### Gap between filled and empty levels and maximum atomic spin moment in oxygen-doped crystals, computed values

The table lists gap between filled and empty levels and maximum atomic spin moment for 8 oxygen-doped crystals, all calculated at the PBEsol level with GPAW.

| crystal | crystal structure | defect | gap between filled and empty levels (eV) | max. spin moment of an atom (μB) |
|---|---|---|---|---|
| Sr2BBrN2 | R-3m | O-doped, cell of 24 atoms | 0.000 | 0.1 |
| Si2SnN4 | Cc | O-doped, cell of 28 atoms | 0.000 | 0.2 |
| Si3Ge3N8 | C2 | O-doped, cell of 28 atoms | 0.025 | 0.2 |
| Ba2HF3 | R3m | O-doped, cell of 24 atoms | 0.000 | 0.3 |
| Zn3MoN4 | Pmn2_1 | O-doped, cell of 32 atoms | 0.000 | 0.3 |
| VF2 | P4_2/mnm | O-doped, +0.5% biaxial strain in the (001) plane, cell of 24 atoms | 0.410 | 2.6 |
| CaCrF4 | I4/mcm | O-doped, cell of 24 atoms | 0.653 | 3.4 |
| MnS | R-3m | O-doped, cell of 28 atoms | 0.383 | 3.9 |

Splitting the table, the 4 crystals that contain nitrogen give a mean gap between filled and empty levels of 0.006 eV, and the remaining ones 0.361 eV. In general, gap between filled and empty levels and maximum atomic spin moment go up together here, with a few departures. Not every pair fits. O-doped Si3Ge3N8 has 0.025 eV for the gap between filled and empty levels and O-doped Ba2HF3 has 0.000 eV, but the maximum atomic spin moment of O-doped Si3Ge3N8 (0.2 μB) is smaller than that of O-doped Ba2HF3 (0.3 μB).